This file holds surface energy and mean nearest-neighbour distance for 15 films that contain zirconium. The values come from MACE-MPA-0 calculations run in MACE.

```
crystal,crystal structure,film,surface energy (J/m²),mean nearest-neighbour distance (Å)
ZrTi3VN5(110),I4mm,4.3 Å,1.329,2.075
ZrTi2N3(110),I4/mmm,4.4 Å,1.394,2.098
ZrSO(001),P2_13,5.7 Å,1.223,2.124
ZrHfNbN3(100),P2_1/m,5.6 Å,2.250,2.067
ZrTaC2(110),P4/mmm,6.8 Å,1.978,2.237
ZrGa2(010),Cmmm,6.5 Å,1.317,2.815
Zr3Ru2MoSi3(010),Amm2,11.8 Å,2.318,2.569
Zr3VRu3Si2(10-10),P-62m,11.5 Å,2.369,2.592
Zr2HfN3(10-10),P-3m1,5.6 Å,2.324,2.112
ZrAlC2(110),P4/mmm,11.4 Å,1.221,2.217
Zr2Ni(101),I4/mcm,10.2 Å,1.729,2.650
ZrRu(110),CsCl type,18.3 Å,1.856,2.801
ZrTiNbN3(11-20),P3m1,4.6 Å,2.369,2.084
ZrHgS3(11-20),R-3c,13.2 Å,0.247,2.439
ZrTiO4(100),Pmma,9.7 Å,0.699,1.967
```

In this table, the surface energy says little about the mean nearest-neighbour distance. Mean surface energy: 2.181 J/m² for the 3 crystals that contain ruthenium, 1.507 J/m² for the others. ZrTi3VN5(110) and ZrGa2(010) have nearly the same surface energy (1.329 J/m² and 1.317 J/m²). Their mean nearest-neighbour distance differs clearly: 2.075 Å against 2.815 Å.